Below are calculated values of the formation energy, density of states near the Fermi level and mean nearest-neighbour distance for 12 crystals of three elements. The method is PBEsol, and the program is VASP 6.6.1.

```
crystal    structure  formation energy (eV/atom)  DOS within 0.2 eV of the Fermi level (states/eV per atom)  mean nearest-neighbour distance (Å)
CuGeO3           R-3                     -1.2126                                                      0.800                               1.9051
Si4GeC3           Pm                      0.0754                                                      0.130                               1.9442
PdIrSi2       P2_1/m                     -0.7172                                                      0.236                               2.4108
SrAlP         P4/nmm                     -0.6196                                                      0.222                               2.5063
IrMoGe        P4/nmm                     -0.0658                                                      0.843                               2.5657
YCoIr4          Cmmm                     -0.2430                                                      1.328                               2.5690
Sc2Ni2Sn      P4/mbm                     -0.6468                                                      0.658                               2.5924
Ni3Ag3Sn2        R3m                      0.0930                                                      0.504                               2.6126
HfAlCu2      Heusler                     -0.3493                                                      0.300                               2.6561
YSc3P4          R-3m                     -1.5632                                                      0.132                               2.6565
Pr2Au2Sn      P4/mbm                     -0.7610                                                      3.122                               2.9339
Sb2TeSe         R-3m                     -0.0444                                                      0.536                               2.9947
```

In this table, the mean nearest-neighbour distance and the density of states near the Fermi level show no clear relation. Of all crystals in the table, Pr2Au2Sn has the highest density of states near the Fermi level, at 3.122 states/eV per atom. The lowest density of states near the Fermi level belongs to Si4GeC3, at 0.130 states/eV per atom. The density of states near the Fermi level averages 1.428 states/eV per atom over the 3 crystals that contain tin. Over the rest it averages 0.503 states/eV per atom.